### Table of volume per atom, density, formation energy and band gap for crystals of space group Imm2 that contain oxygen

The following table gives calculated values of volume per atom, density, formation energy and band gap for 10 crystals of space group Imm2 that contain oxygen. All calculations used PBEsol and were run in Quantum ESPRESSO 7.5.

\begin{tabular}{lrrrr}
\hline
crystal & volume per atom (Å³) & density (g/cm³) & formation energy (eV/atom) & band gap (eV) \\
\hline
CaHfAl2O6 & 9.91 & 6.175 & -3.21 & 4.220 \\
SrHfAl2O6 & 10.27 & 6.726 & -3.17 & 4.116 \\
BaHfAl2O6 & 10.89 & 7.101 & -3.05 & 3.889 \\
TiNbO4 & 17.88 & 3.169 & -2.77 & 0.000 \\
Ta2AlRhO8 & 10.63 & 8.068 & -2.50 & 0.852 \\
NbV2WO8 & 10.65 & 6.583 & -2.40 & 0.000 \\
CaMg3CdO5 & 11.11 & 4.564 & -2.40 & 2.302 \\
ZnAl2Ga2CdO8 & 10.48 & 5.650 & -2.18 & 2.529 \\
Ti2SO & 12.11 & 4.928 & -1.90 & 0.000 \\
Mg2Cd3O5 & 14.34 & 5.396 & -1.65 & 0.597 \\
\hline
\end{tabular}

Of all entries, TiNbO4 has the largest volume per atom (17.88 Å³) and CaHfAl2O6 the smallest (9.91 Å³). In general, the larger the band gap, the smaller the volume per atom, although the trend is not strict. An exception: BaHfAl2O6 has a larger band gap than Ta2AlRhO8 (3.889 eV and 0.852 eV), but the volume per atom of BaHfAl2O6, 10.89 Å³, is larger than that of Ta2AlRhO8, 10.63 Å³. The tendency fails for CaMg3CdO5 and NbV2WO8 too. Although the band gap of CaMg3CdO5, 2.302 eV, is larger than that of NbV2WO8, 0.000 eV, the volume per atom of CaMg3CdO5, 11.11 Å³, is larger than that of NbV2WO8, 10.65 Å³. The mean volume per atom is 10.44 Å³ over the 5 crystals that contain aluminium and 13.22 Å³ over the rest. In the series CaHfAl2O6 9.91 Å³, SrHfAl2O6 10.27 Å³, BaHfAl2O6 10.89 Å³, one element moves down a group of the periodic table, and the volume per atom rises at each step.

The calculations leave open whether each of these crystals can be made. Some exist only on paper.